This page collects 6 crystals that contain bromine together with their effective electron mass and band gap, which we calculated with LDA using GPAW with local orbitals. Structure relaxation was done separately with r2SCAN+D3(BJ) before the calculations shown here. The mean atomic mass is included for reference and is fixed by the formula, not by any calculation.

```
crystal,structure,electron mass (mₑ),mean atomic mass (u),band gap (eV)
TeBr2,rutile,0.382,95.8,0.5
AuBr,P4_2/ncm,0.424,138.4,1.4
Be2IBr3,Cm,0.281,64.1,4.7
Be4IBr6Cl,Pm,0.291,56.5,4.7
Be2Br3Cl,Cm,0.305,48.9,5.2
Be2BrCl3,Cm,0.343,34.0,5.7
```

There is a general tendency for the mean atomic mass to be lower in crystals whose band gap is larger, with some exceptions. One exception to this is AuBr, which has a larger band gap than TeBr2 (1.4 eV against 0.5 eV), yet its mean atomic mass of 138.4 u is higher than the 95.8 u of TeBr2.

It is worth remembering that LDA usually gives band gaps smaller than those found in measurements.